### Table of formation energy, minimum direct gap, volume per atom and density for crystals of four elements

The table lists the formation energy, minimum direct gap, volume per atom and density of 9 crystals of four elements, all calculated with PBEsol in GPAW 26.7.0.

| crystal | structure | formation energy (eV/atom) | minimum direct gap (eV) | volume per atom (Å³) | density (g/cm³) |
|---|---|---|---|---|---|
| Na2MoSnO6 | R-3 | -1.888 | 2.461 | 11.66 | 5.08 |
| Mg2SnH2O5 | Imm2 | -1.810 | 2.359 | 13.90 | 2.98 |
| GaCuSeS | I2_12_12_1 | -0.533 | 0.409 | 20.09 | 5.05 |
| LiGaSeS | I2_12_12_1 | -0.956 | 2.478 | 21.63 | 3.60 |
| Li2MgSnS4 | Pc | -1.066 | 2.475 | 22.15 | 2.67 |
| Rb2LiRhCl6 | P-3m1 | -1.516 | 1.649 | 24.77 | 3.31 |
| HfGeSn2As4 | Cm | 0.040 | 0.609 | 27.98 | 5.85 |
| Pb3TeSeS | P3m1 | -0.472 | 0.295 | 28.87 | 8.25 |
| NaCaLaBr6 | P312 | -2.030 | 3.834 | 32.85 | 3.83 |

The largest minimum direct gap belongs to NaCaLaBr6 (3.834 eV), the smallest minimum direct gap to Pb3TeSeS (0.295 eV). There is a tendency for the formation energy to be lower in crystals whose minimum direct gap is larger.

The tendency does not hold for LiGaSeS and Mg2SnH2O5. The minimum direct gap of LiGaSeS is larger (2.478 eV against 2.359 eV), but its formation energy is higher (-0.956 eV/atom against -1.810 eV/atom). Averaged over the 3 crystals that contain selenium, the minimum direct gap is 1.061 eV. For the remaining crystals it is 2.231 eV. Nearly the same minimum direct gap does not mean the same formation energy, as Na2MoSnO6 (2.461 eV, -1.888 eV/atom) and LiGaSeS (2.478 eV, -0.956 eV/atom) show.

A calculated result does not mean that the crystal can be made. Some of these crystals are so far only on paper.